Here are 10 crystals that contain iodine, each with its maximum zone-centre phonon frequency without LO shift and elastic constant C44. None of these numbers is measured. They come from PET-OMat-S calculations that I ran in UPET 0.3.1.

```
crystal    structure  max. phonon at Γ, no LO shift (cm⁻¹)  C44 (GPa)
Fe2PI          P-6m2                                 318.0      12.47
Ni2PI          P-6m2                                 282.1       5.30
Mn2PI          P-6m2                                 268.6       4.65
Hf2Ge2PI        P4mm                                 221.2      54.47
La2Co2I        P-6m2                                 221.1      19.07
Cu2PI           R-3m                                 215.5      14.20
Na3CuI4         R-3m                                 178.7       1.29
Rb2InAuI6     P4/mmm                                 133.2       5.52
K2InAuI6      P4/mmm                                 133.0       3.58
Cs2CdSnI6       P4/m                                 107.9       5.59
```

The maximum zone-centre phonon frequencies without LO shift range from 107.9 cm⁻¹ for Cs2CdSnI6 up to 318.0 cm⁻¹ for Fe2PI. In this table I find no clear connection between the maximum zone-centre phonon frequency without LO shift and the elastic constant C44. The 5 crystals that contain phosphorus have a mean maximum zone-centre phonon frequency without LO shift of 261.1 cm⁻¹, the others one of 154.8 cm⁻¹.